The following table gives the density and band gap of 10 crystals of space group P4/mmm that contain oxygen. Every value in it was calculated with PBE in the unnamed plane-wave code.

| crystal | density (g/cm³) | band gap (eV) |
|---|---|---|
| TiAlBi2O6 | 8.300 | 0.0 |
| BaCaSn2O6 | 6.074 | 0.9 |
| Sr2ZrPbO6 | 6.285 | 0.6 |
| Sr2TiSnO6 | 5.576 | 1.9 |
| Ba2SrSn3O9 | 6.666 | 0.6 |
| Ba2SrTi3O9 | 5.654 | 1.8 |
| Ba2SrNb3O9 | 6.303 | 0.0 |
| Ba3Hf2TaO9 | 8.310 | 0.0 |
| BaCaTi2O6 | 4.968 | 1.8 |
| Nb3GeO8 | 6.209 | 0.0 |

I find the highest density for Ba3Hf2TaO9, at 8.310 g/cm³, and the lowest for BaCaTi2O6, at 4.968 g/cm³. On the whole, crystals with a higher density have a smaller band gap, though the rule is not strict. Compare Ba2SrSn3O9 and Nb3GeO8. The density is 6.666 g/cm³ for Ba2SrSn3O9 and 6.209 g/cm³ for Nb3GeO8, the band gap 0.6 eV and 0.0 eV. Here the crystal with the higher density has the larger band gap, contrary to the trend.

Calculations with PBE usually underestimate band gaps compared with measurement.